## Crystals of space group P3m1: volume per atom, density and maximum zone-centre phonon frequency without LO shift

Calculations with SevenNet-l3i5 in SevenNet gave the volume per atom, density and maximum zone-centre phonon frequency without LO shift of 8 crystals of space group P3m1, which are listed in the table.

| crystal | volume per atom (Å³) | density (g/cm³) | max. phonon at Γ, no LO shift (cm⁻¹) |
|---|---|---|---|
| ZrMoCN | 11.861 | 7.5 | 540 |
| GaCuS2 | 19.290 | 4.2 | 366 |
| MgBe3O4 | 8.221 | 2.9 | 1032 |
| MoSi2C3 | 11.322 | 4.6 | 858 |
| HfNi3PtSi | 13.583 | 11.8 | 392 |
| ZnSnO2 | 16.076 | 5.6 | 515 |
| Si5SnC6 | 11.428 | 4.0 | 882 |
| Pd7Si2Ge2 | 15.989 | 8.9 | 324 |

- The largest volume per atom in the table belonged to GaCuS2 (19.290 Å³), the smallest to MgBe3O4 (8.221 Å³).
- Where the volume per atom was larger, the maximum zone-centre phonon frequency without LO shift was mostly lower.
- GaCuS2 and Pd7Si2Ge2 did not fit this. The volume per atom of GaCuS2 was larger (19.290 Å³ against 15.989 Å³), but its maximum zone-centre phonon frequency without LO shift, 366 cm⁻¹, was higher than the 324 cm⁻¹ of Pd7Si2Ge2.